**Band gap and formation energy of crystals that contain tin**

For 9 crystals that contain tin we calculated the band gap and formation energy with PBEsol in ABINIT 10.8.3, and the results are gathered in the table below. The mean atomic mass in the table was not calculated but simply worked out from each formula.

```
crystal    structure  mean atomic mass (u)  band gap (eV)  formation energy (eV/atom)
HfSiSnC         P3m1                  84.3            0.0                       0.499
SiGe2Sn          R3m                  73.0            0.0                       0.079
Fe3Sn          Fm-3m                  71.6            0.0                       0.058
Zr2Ge2SnC      I-4m2                  76.4            0.0                       0.027
Ti6ZnSn        P-6m2                  58.9            0.0                      −0.231
Zr3Sn3N8        R-3m                  53.0            0.0                      −0.753
SnSe2O6       P2_1/c                  41.4            3.2                      −1.086
CsRbSnCl6      F-43m                  61.1            2.5                      −1.585
Si2GeSnO8       Immm                  31.3            2.5                      −2.159
```

- The highest formation energy in the table belongs to HfSiSnC (0.499 eV/atom), and the lowest to Si2GeSnO8 (−2.159 eV/atom).
- The mean atomic mass and the formation energy broadly move together here, with a higher mean atomic mass typically paired with a higher formation energy.
- The tendency does not hold for CsRbSnCl6 and Zr3Sn3N8. Although the mean atomic mass of CsRbSnCl6 is higher (61.1 u against 53.0 u), its formation energy is lower than that of Zr3Sn3N8 (−1.585 eV/atom against −0.753 eV/atom).

It is worth remembering that PBEsol usually gives band gaps smaller than those found in measurements.